**Band gaps of crystals of three elements**

We begin with a table of 13 crystals of three elements and their band gaps. The values come from calculations with PBE, carried out in GPAW. These calculations start from structures that had been relaxed with PBEsol, not with the method used for the values themselves. The mean atomic mass follows from the formula alone, so it is not among the calculated results. As a rule, PBE underestimates band gaps compared with measurement.

```
crystal           mean atomic mass (u)  band gap (eV)
AlBN2 (P-4m2)                     16.5            3.1
Si3GeO8 (Pmm2)                    23.7            3.7
Al3InN4 (P3m1)                    31.5            1.4
BeWO4 (F-43m)                     42.8            4.5
AlB5As6 (Pm)                      44.2            0.5
TaSi2C3 (P3m1)                    45.5            0.0
WMoO5 (Amm2)                      51.4            0.0
Mg4TeSe3 (Cm)                     57.7            2.1
FeCoNi (Pmm2)                     57.8            0.0
Hf4SnO10 (C2/m)                   66.2            2.8
CoNi6Pt (P4/mmm)                  75.8            0.0
VGe2Sb (R3m)                      79.5            0.0
Fe3PdPt (P4mm)                    93.8            0.0
```

The mean atomic mass and the band gap tend to move in opposite directions: where the mean atomic mass is higher, the band gap is mostly smaller. We should not read too much into this tendency. For Hf4SnO10 the mean atomic mass is 66.2 u and for TaSi2C3 it is 45.5 u, so Hf4SnO10 has the higher mean atomic mass. Its band gap, however, is larger, at 2.8 eV against 0.0 eV. Although Mg4TeSe3 and FeCoNi differ little in mean atomic mass (57.7 u against 57.8 u), their band gaps are clearly apart: 2.1 eV against 0.0 eV. Among the crystals, 4 contain oxygen. Their mean band gap is 2.8 eV, against 0.8 eV for the other crystals.